Using VASP 6.6.1 at the PBE level, the density of states near the Fermi level, substitution energy, change in volume per atom and distance to the site's neighbours were computed for 16 hafnium-doped crystals, and the table below reports them.

| crystal | crystal structure | defect | DOS within 0.4 eV of the Fermi level (states/eV per atom) | substitution energy (eV) | change in volume (%) | mean distance to neighbours (Å) |
|---|---|---|---|---|---|---|
| Ta2NbSiC2 | I4mm | Hf-doped, cell of 30 atoms | 0.3 | -0.18 | 0.607 | 2.227 |
| TiNbN2 | Pmm2 | Hf-doped, cell of 32 atoms | 0.6 | -0.28 | 0.721 | 2.233 |
| ZrN | rock salt | Hf-doped, cell of 32 atoms | 0.3 | -0.04 | -0.230 | 2.256 |
| NaPd3O4 | Pm-3n | Hf-doped, cell of 32 atoms | 0.2 | -5.98 | 2.028 | 2.263 |
| Zr2TiN3 | P2/m | Hf-doped, cell of 24 atoms | 0.4 | -0.01 | -0.230 | 2.264 |
| YC2 | Immm | Hf-doped, +1% biaxial strain in the (100) plane, cell of 24 atoms | 0.3 | 1.13 | -1.817 | 2.530 |
| W3MoSi7Ge | Amm2 | Hf-doped, cell of 24 atoms | 0.2 | 0.21 | 2.091 | 2.687 |
| TaW2Si6 | C2/m | Hf-doped, cell of 27 atoms | 0.2 | 0.18 | 1.925 | 2.706 |
| ZrNi | Cmcm | Hf-doped, cell of 24 atoms | 0.8 | -0.08 | -0.280 | 2.706 |
| Ta2NbAl9 | Fmmm | Hf-doped, cell of 36 atoms | 0.2 | -0.18 | 0.919 | 2.857 |
| ZrNi2 | cubic Laves | Hf-doped, cell of 24 atoms | 1.0 | -0.17 | -0.285 | 2.912 |
| Ta2W | P4/mmm | Hf-doped, cell of 24 atoms | 0.9 | 0.40 | 0.808 | 2.921 |
| Nb | bcc | Hf-doped, cell of 32 atoms | 1.4 | 0.23 | 0.625 | 2.926 |
| LaB4C2 | Amm2 | Hf-doped, cell of 28 atoms | 0.2 | 2.58 | -1.235 | 2.998 |
| Li | bcc | Hf-doped, cell of 54 atoms | 0.5 | 2.08 | -1.053 | 3.031 |
| NaAu2 | cubic Laves | Hf-doped, cell of 24 atoms | 0.4 | 1.57 | -1.205 | 3.279 |

Among all entries, Hf-doped LaB4C2 shows the highest substitution energy and Hf-doped NaPd3O4 the lowest substitution energy, with values of 2.58 eV and -5.98 eV respectively. Across the table, crystals with a larger distance to the site's neighbours mostly have a higher substitution energy as well, although the link is not strict.

The comparison between Hf-doped ZrNi2 and Hf-doped YC2 departs from this pattern, since Hf-doped ZrNi2 has the larger distance to the site's neighbours, 2.912 Å against 2.530 Å, while its substitution energy is lower, -0.17 eV against 1.13 eV. The comparison of Hf-doped NaPd3O4 with Hf-doped Zr2TiN3 shows that nearly equal distance to the site's neighbours (2.263 Å against 2.264 Å) can come with a clearly different substitution energy (-5.98 eV against -0.01 eV).

All defects are treated as neutral, with energies given for atoms exchanged with the pure elements.